Calculated density of states near the Fermi level and maximum atomic spin moment for crystals that contain iron

For 9 crystals that contain iron, the density of states near the Fermi level and maximum atomic spin moment were calculated with PW91 using GPAW 26.7.0, and the results are collected in the table. Structural relaxation had been carried out earlier with PBEsol, and the relaxed structures were used as given. The mean atomic mass in the table was not a result of the calculations but followed from the formula of each crystal.

```
crystal	structure	DOS within 0.2 eV of the Fermi level (states/eV per atom)	mean atomic mass (u)	max. spin moment of an atom (μB)
FePt	P4/mmm	0.62	125.46	2.82
FePd3	Cu3Au type	0.87	93.78	3.18
FePd3	C2/m	0.91	93.78	3.08
FeCoPd2	Heusler	1.51	81.90	3.01
BiFeO3	cubic perovskite	0.55	62.56	2.38
ScFeGe	P-62m	1.05	57.81	1.61
Ti3Fe5	Im-3m	0.63	52.85	2.38
MgFeGe	P-62m	0.71	50.93	1.85
NbMn2FeO6	R3	0.41	35.46	3.95
```

No clear connection between the maximum atomic spin moment and the mean atomic mass was found in this set.